**Results for films with (11-20) faces: electron affinity, ionisation energy and band gap**

For each of 16 films with (11-20) faces, the table gives electron affinity, ionisation energy and band gap. Values are results of PW91 calculations carried out with VASP. The calculations were performed on structures previously relaxed with PBEsol.

```
crystal,crystal structure,film,electron affinity (eV),ionisation energy (eV),band gap (eV)
GaInSbAs(11-20),R3m,8.6 Å,4.0,4.772,0.786
TaGe2Sb(11-20),R3m,3.7 Å,4.4,4.888,0.509
Si3Ge(11-20),R3m,"3.9 Å, H-capped",3.0,5.110,2.139
AgInTe2(11-20),R3m,9.2 Å,4.4,5.062,0.706
ScInN2(11-20),P3m1,7.1 Å,3.3,4.628,1.345
GaAlP2(11-20),R3m,9.6 Å,4.6,5.575,0.991
Si(11-20),P6_3/mmc,"9.6 Å, H-capped",3.5,4.835,1.346
GaInAs2(11-20),R3m,4.2 Å,3.6,5.196,1.560
VGaC2(11-20),P6_3mc,5.0 Å,4.2,4.521,0.354
Pb3TeSeS(11-20),P3m1,8.7 Å,3.7,4.757,1.088
GaInSb2(11-20),P3m1,8.9 Å,3.9,4.790,0.929
SiGe3(11-20),P3m1,"7.9 Å, H-capped",3.3,4.761,1.436
MgZnTe2(11-20),R3m,4.4 Å,3.1,5.684,2.623
AlGa4Sb5(11-20),R3m,8.7 Å,4.0,4.619,0.593
SiGeSn2(11-20),R3m,"8.5 Å, H-capped",3.8,4.571,0.742
CaIn2P2(11-20),P6_3/mmc,8.0 Å,3.6,3.962,0.361
```

Crystals with a larger band gap tend to have a smaller electron affinity, though not in every case. GaAlP2(11-20) and CaIn2P2(11-20) do not follow this tendency. GaAlP2(11-20) has the larger band gap (0.991 eV against 0.361 eV), but its electron affinity (4.6 eV) is larger than that of CaIn2P2(11-20) (3.6 eV).